Computed electron affinity and minimum direct gap of films that contain oxygen

All values in this table were calculated with rev-vdW-DF2, using CP2K. It covers the electron affinity and minimum direct gap of 9 films that contain oxygen. Before these calculations, all structures were relaxed with PBE.

| crystal | crystal structure | film | electron affinity (eV) | minimum direct gap (eV) |
|---|---|---|---|---|
| BaAgO2(001) | Cmcm | 4.4 Å | 4.26 | 0.350 |
| Sr2ZrSnO6(100) | P4/mbm | 8.7 Å | 4.15 | 2.019 |
| ZrHfSeO3(010) | – | 10 Å, Se at the surface | 4.76 | 2.175 |
| ZrHfSO3(010) | – | 10 Å, S at the surface | 4.89 | 2.381 |
| MgTi2O5(001) | Cmcm | 15.2 Å | 4.29 | 2.506 |
| ZrHfO4(010) | – | 10 Å, O at the surface | 4.00 | 3.379 |
| LiNbO3(10-11) | R-3 | 13.0 Å | 4.05 | 3.667 |
| LaNbO4(001) | I4_1/a | 11.7 Å | 3.22 | 3.935 |
| Al2O3(100) | C2/m | 17.4 Å | 2.71 | 4.504 |

Of all entries, Al2O3(100) had the largest minimum direct gap (4.504 eV) and BaAgO2(001) the smallest (0.350 eV). As a rule, where the electron affinity was larger, the minimum direct gap was smaller. Against the tendency, ZrHfSO3(010) shows a larger electron affinity than BaAgO2(001) (4.89 eV vs. 4.26 eV), while its minimum direct gap is larger (2.381 eV vs. 0.350 eV).